**Band gap, electron affinity and energy above the bulk across single layers**

This table holds band gap, electron affinity and energy above the bulk for 10 single layers, all calculated in the unnamed code at the r2SCAN+D3(BJ) level.

```
crystal   band gap (eV)  electron affinity (eV)  energy above the bulk (J/m²)
HfTiSe4            0.19                   5.386                          0.38
HfSe2              0.99                   4.913                          0.31
GeSbTe3            0.99                   4.077                          0.30
Bi5SbTe9           1.13                   4.286                          0.31
NbI2O              1.18                   4.346                          0.26
Hf3SeS5            1.41                   5.011                          0.32
AsSe2              2.03                   3.443                          0.30
AuBr               2.35                   3.207                          0.27
BiBrO              2.88                   4.681                          0.31
AlCl3              6.31                   1.974                          0.19
```

- Of all entries, HfTiSe4 shows the highest energy above the bulk (0.38 J/m²) and AlCl3 the lowest (0.19 J/m²).
- Crystals with a higher energy above the bulk mostly have a larger electron affinity as well.
- The tendency does not hold for AsSe2 and NbI2O. Despite a higher energy above the bulk (0.30 J/m² against 0.26 J/m²), AsSe2 has a smaller electron affinity, 3.443 eV against 4.346 eV.
- For the 3 crystals that contain hafnium, the mean energy above the bulk comes to 0.34 J/m². The other crystals give 0.28 J/m².